**A computational survey of Fermi velocity, density and mean nearest-neighbour distance in crystals that contain germanium**

We report the Fermi velocity, density and mean nearest-neighbour distance of 8 crystals that contain germanium. All values were obtained from PBEsol calculations performed with VASP 6.6.1.

| crystal | structure | mean Fermi velocity (×10⁵ m/s) | density (g/cm³) | mean nearest-neighbour distance (Å) |
|---|---|---|---|---|
| ZrSiGe2 | R3m | 2.024 | 4.5 | 2.46 |
| Ca2AuGe | Amm2 | 3.709 | 6.0 | 2.91 |
| TiGe | R-3m | 3.745 | 6.3 | 2.72 |
| In2Ge | antifluorite | 9.051 | 6.5 | 2.93 |
| CoPdSiGe | P4mm | 3.367 | 8.4 | 2.41 |
| InCo2Ge | Heusler | 4.474 | 9.5 | 2.59 |
| W2GeC | R-3m | 4.249 | 14.1 | 2.27 |
| Pt3Ge | Cu3Au type | 3.235 | 18.2 | 2.77 |

Among the crystals considered, Pt3Ge has the highest density (18.2 g/cm³), while ZrSiGe2 has the lowest (4.5 g/cm³). The mean nearest-neighbour distance and the density do not appear to be correlated in any systematic way for these crystals.